For 16 crystals of space group P4/mmm, we calculated the net spin moments per atom with LDA in SIESTA, and the results are collected below. Structures were not relaxed in these runs but taken from a prior relaxation with PBEsol. The mean atomic mass is not a calculated result. It follows directly from the chemical formula.

```json
[
  {"crystal": "Ca2MnNiO6", "net moment per atom (μB)": 0.234, "mean atomic mass (u)": 28.98},
  {"crystal": "KCoF3", "net moment per atom (μB)": 0.000, "mean atomic mass (u)": 31.01},
  {"crystal": "Al4CoNiRh2", "net moment per atom (μB)": 0.000, "mean atomic mass (u)": 53.92},
  {"crystal": "Ga2Fe6C", "net moment per atom (μB)": 1.122, "mean atomic mass (u)": 54.06},
  {"crystal": "Ba2FeSnO6", "net moment per atom (μB)": 0.369, "mean atomic mass (u)": 54.52},
  {"crystal": "MnFeNi6", "net moment per atom (μB)": 1.165, "mean atomic mass (u)": 57.87},
  {"crystal": "FeCo2Ni", "net moment per atom (μB)": 1.544, "mean atomic mass (u)": 58.10},
  {"crystal": "Ti4CoNiRh2", "net moment per atom (μB)": 0.086, "mean atomic mass (u)": 64.36},
  {"crystal": "FeGe2", "net moment per atom (μB)": 0.041, "mean atomic mass (u)": 67.03},
  {"crystal": "FeCo2Pd", "net moment per atom (μB)": 1.592, "mean atomic mass (u)": 70.03},
  {"crystal": "MnInNiCu", "net moment per atom (μB)": 0.965, "mean atomic mass (u)": 73.00},
  {"crystal": "TaFePb2O6", "net moment per atom (μB)": 0.356, "mean atomic mass (u)": 74.72},
  {"crystal": "CoCu6Pt", "net moment per atom (μB)": 0.169, "mean atomic mass (u)": 79.41},
  {"crystal": "MnPd", "net moment per atom (μB)": 0.000, "mean atomic mass (u)": 80.68},
  {"crystal": "FeNi5Pt2", "net moment per atom (μB)": 0.788, "mean atomic mass (u)": 92.43},
  {"crystal": "MnFePt6", "net moment per atom (μB)": 1.057, "mean atomic mass (u)": 160.16}
]
```

There is no clear trend linking the net spin moment per atom to the mean atomic mass in this set. Of the crystals in the table, 9 contain iron. Their mean net spin moment per atom is 0.893 μB, while that of the others is 0.208 μB.